# Volume per atom and band gap for crystals that contain strontium

For 17 crystals that contain strontium I ran PBEsol calculations in Quantum ESPRESSO 7.5. The table gives the resulting volume per atom and band gap.

```
crystal                structure  volume per atom (Å³)  band gap (eV)
SrCaTi2O6                    R3m                  11.7            2.2
Sr2SnPbO6                  Fm-3m                  14.2            0.0
BaSr2Nb3O9                P4/mmm                  13.2            0.0
SrMoO3          cubic perovskite                  12.3            0.0
Sr2AlPd2                    Fdd2                  23.9            0.0
SrZrRu6Si4                P6/mmm                  15.7            0.0
Sr3Al6In2CdSb3              P31m                  27.4            0.0
BaSrZr2O6                 P4/mmm                  14.4            3.2
SrMgHfTiO6                 F-43m                  12.3            1.7
Sr2HfSnO6                   P4/m                  13.4            3.6
SrZr2PbO6                  Fm-3m                  14.1            3.0
SrWS4                     I4_1/a                  25.3            1.1
SrCo2P2                   I4/mmm                  15.8            0.0
SrO                       P4/nmm                  16.4            3.1
Sr4Al6O13                  I-43m                  16.2            3.4
SrHfCu10                  P6/mmm                  14.1            0.0
SrAuSi3                     I4mm                  19.0            0.0
```

The band gap and the volume per atom show no clear connection here. Averaged over the 3 crystals that contain aluminium, the volume per atom is 22.5 Å³. For the others it is 15.1 Å³.